Elastic constant C33 and minimum optical phonon frequency of crystals of three elements

This table holds elastic constant C33 and minimum optical phonon frequency of 13 crystals of three elements. Each value is a PET-OMAD-S result from UPET 0.3.1.

```
crystal,C33 (GPa),min. optical phonon at Γ (cm⁻¹)
Li2CuAs (P6_3/mmc),82.08,-76.90
Ca5Br8Cl2 (P4/n),49.02,35.54
AlIn4Sb5 (I-4m2),63.01,36.36
Al2InAs3 (P3m1),121.37,43.31
ZnCuSe2 (R3m),100.83,51.87
AgBS2 (R3m),234.39,58.69
BaClF (P4/nmm),63.08,77.36
TaSiBi (P4/nmm),155.89,80.31
CdCu2Ag (P4/mmm),127.38,94.62
Ta3MoS6 (R3),292.22,106.61
Sc4InN5 (I4/mmm),346.44,110.01
NbV5C3 (P31m),390.04,207.14
VWN2 (P-6m2),684.96,209.81
```

Elastic constant C33 and minimum optical phonon frequency tend to rise together. A higher elastic constant C33 usually comes with a higher minimum optical phonon frequency. Al2InAs3 and BaClF go against this. Al2InAs3 has the higher elastic constant C33 (121.37 GPa against 63.08 GPa), yet its minimum optical phonon frequency is lower: 43.31 cm⁻¹ against 77.36 cm⁻¹. 684.96 GPa for VWN2 is the highest elastic constant C33 listed. The lowest is 49.02 GPa, for Ca5Br8Cl2. In this table, a negative frequency marks an imaginary mode. Such a mode means that the structure is not stable in this form.